Crystals of space group P4mm: formation energy and effective hole mass

Below are formation energy and effective hole mass for 20 crystals of space group P4mm. All values come from PBEsol calculations run in Quantum ESPRESSO.

```
crystal     formation energy (eV/atom)  hole mass (mₑ)
Cs2LiAgCl4                       −1.61            1.61
SrTi2PbO6                        −2.83            1.49
BaSrTi2O6                        −3.25            1.20
CsNa2CuS2                        −0.54            1.07
Na2Mg2CS                         −0.22            0.94
TiGe2SnO6                        −1.74            0.74
Hf2SnPb3O9                       −2.24            0.73
Mg2ZnCdO4                        −1.92            0.64
ZrHfPb2O6                        −2.58            0.57
PbZrO3                           −2.55            0.57
HfPbO3                           −2.63            0.56
ZrTiPb2O6                        −2.48            0.53
HfTiPb2O6                        −2.52            0.52
HfSnO3                           −2.55            0.51
ZrSnO3                           −2.49            0.50
BaTaNO2                          −2.46            0.50
SrTaNO2                          −2.49            0.48
Mg2ZnCdS4                        −1.00            0.42
Y2ScInN4                         −1.38            0.37
Mg2Ag2CS                          0.14            0.27
```

Formation energy and effective hole mass do not appear to be linked in any clear way here. The mean effective hole mass is 1.06 mₑ among the 3 crystals that contain strontium and 0.65 mₑ among the others. No crystal in the table exceeds the effective hole mass of Cs2LiAgCl4, 1.61 mₑ, and none falls below that of Mg2Ag2CS, 0.27 mₑ.